### Progress table: lattice parameter a and minimum direct gap of crystals with the fluorite structure

In this round I calculated lattice parameter a and minimum direct gap for 11 crystals with the fluorite structure using SIESTA 5.4.2 with LDA, and I list the values here.

```
crystal   a (Å)  minimum direct gap (eV)
TiO2     4.7439                      1.8
SrI2     7.8036                      2.9
BaCl2    7.1541                      5.8
SrBr2    7.2080                      4.4
CaF2     5.3376                      7.6
HfO2     4.9900                      3.7
ZrO2     5.0442                      3.7
GeF2     5.3991                      4.0
BaF2     6.0656                      6.9
CaCl2    6.5093                      4.7
HgF2     5.4653                      1.0
```

I find the largest lattice parameter a for SrI2, at 7.8036 Å, and the smallest lattice parameter a for TiO2, at 4.7439 Å. In this table, the lattice parameter a and the minimum direct gap show no clear connection. The lattice parameter a of GeF2, 5.3991 Å, is close to that of HgF2, 5.4653 Å. The minimum direct gap is not, since I get 4.0 eV and 1.0 eV.